Band gaps of crystals that contain indium

Below are band gaps of 12 crystals that contain indium, calculated with PBE+U using GPAW 26.7.0. The crystal structures were relaxed beforehand with PBE. Mean atomic masses come straight from the formulas, not from the calculations.

| crystal | structure | mean atomic mass (u) | band gap (eV) |
|---|---|---|---|
| InCuO | Cmme | 64.79 | 0.0 |
| InCu3O2 | R-3m | 56.24 | 0.0 |
| InAuO | Cmme | 109.26 | 0.0 |
| InCuO2 | P4mm | 52.59 | 0.0 |
| InCuF4 | Cmmm | 42.39 | 0.0 |
| InCuO2 | P6_3/mmc | 52.59 | 0.3 |
| InCu7O4 | P2/m | 51.97 | 0.5 |
| AlInCu2O4 | P-3m1 | 41.61 | 0.8 |
| VInO4 | Cmmm | 38.29 | 0.9 |
| ScInCu2O4 | P2/m | 43.86 | 1.5 |
| InBO3 | R-3c | 34.73 | 2.5 |
| Na2CrInO4 | C2/m | 34.60 | 2.7 |

A mean band gap of 0.4 eV holds for the 8 crystals that contain copper, against 1.5 eV for the rest. On the whole, mean atomic mass runs against band gap: where the band gap is larger, the mean atomic mass tends to be lower. InCuO2 (P6_3/mmc) and InCuF4 go against this: InCuO2 (P6_3/mmc) has the larger band gap of the two (0.3 eV against 0.0 eV), yet its mean atomic mass is higher, 52.59 u against 42.39 u. The tendency also fails for ScInCu2O4 and AlInCu2O4. Although ScInCu2O4 has the larger band gap of the two (1.5 eV versus 0.8 eV), its mean atomic mass is higher: 43.86 u against 41.61 u.